Band gap, density of states near the Fermi level and mean nearest-neighbour distance computed for crystals of four elements

The following table gives calculated values of band gap, density of states near the Fermi level and mean nearest-neighbour distance for 8 crystals of four elements. All calculations used PBE+D4 and were run in CP2K.

```json
[
  {"crystal": "Al2BSb2As (P3m1)", "band gap (eV)": 0.0, "DOS within 0.2 eV of the Fermi level (states/eV per atom)": 0.095, "mean nearest-neighbour distance (Å)": 2.4284},
  {"crystal": "Al2Ga2AsN3 (P3m1)", "band gap (eV)": 0.0, "DOS within 0.2 eV of the Fermi level (states/eV per atom)": 0.175, "mean nearest-neighbour distance (Å)": 1.9985},
  {"crystal": "AlIn2Sb2N (P3m1)", "band gap (eV)": 0.0, "DOS within 0.2 eV of the Fermi level (states/eV per atom)": 0.207, "mean nearest-neighbour distance (Å)": 2.3870},
  {"crystal": "AlInSbN (P3m1)", "band gap (eV)": 0.0, "DOS within 0.2 eV of the Fermi level (states/eV per atom)": 0.223, "mean nearest-neighbour distance (Å)": 2.1602},
  {"crystal": "AlIn2AsN2 (P3m1)", "band gap (eV)": 0.0, "DOS within 0.2 eV of the Fermi level (states/eV per atom)": 0.225, "mean nearest-neighbour distance (Å)": 2.1353},
  {"crystal": "In3SbPN (Imm2)", "band gap (eV)": 0.0, "DOS within 0.2 eV of the Fermi level (states/eV per atom)": 0.239, "mean nearest-neighbour distance (Å)": 2.4484},
  {"crystal": "NaGaCuS3 (Imm2)", "band gap (eV)": 0.0, "DOS within 0.2 eV of the Fermi level (states/eV per atom)": 0.390, "mean nearest-neighbour distance (Å)": 2.3765},
  {"crystal": "Cs2RbAgF6 (Fm-3m)", "band gap (eV)": 0.0, "DOS within 0.2 eV of the Fermi level (states/eV per atom)": 1.007, "mean nearest-neighbour distance (Å)": 2.4238}
]
```

Plotting the mean nearest-neighbour distance against the density of states near the Fermi level for these entries gives no recognizable trend. The largest mean nearest-neighbour distance in the table belongs to In3SbPN, with 2.4484 Å. The smallest belongs to Al2Ga2AsN3, with 1.9985 Å.